The table below lists the band gap and formation energy of 10 crystals of four elements, calculated with PBEsol in Quantum ESPRESSO. Keep in mind that the mean atomic mass comes from the formula alone, not from the calculations.

```
crystal                mean atomic mass (u)  band gap (eV)  formation energy (eV/atom)
CoNiIrSi6 (P3m1)                         53          0.000                       -0.52
BaSr3Cu4O8 (Cm)                          49          0.000                       -1.76
SrHf2PbO6 (Amm2)                         75          3.399                       -3.06
Ca3Hg3AsP2 (P-6)                         95          0.000                       -0.63
CuAsPI (Pmm2)                            74          0.000                        0.32
Fe2Co2NiRu (I4mm)                        65          0.000                        0.07
MgGeSbAs (I2_12_12_1)                    73          0.264                       -0.12
BaCaHf2O6 (Amm2)                         63          3.814                       -3.43
LaYSi2O7 (C2/m)                          36          4.707                       -3.29
SrY2TiO6 (R32)                           41          2.239                       -3.12
```

The 5 crystals that contain oxygen have a mean band gap of 2.832 eV, the others one of 0.053 eV. In most cases, the crystal with the higher formation energy has the smaller band gap. Against the tendency, the band gap of MgGeSbAs is larger than that of BaSr3Cu4O8 (0.264 eV against 0.000 eV), even though MgGeSbAs has the higher formation energy (-0.12 eV/atom against -1.76 eV/atom).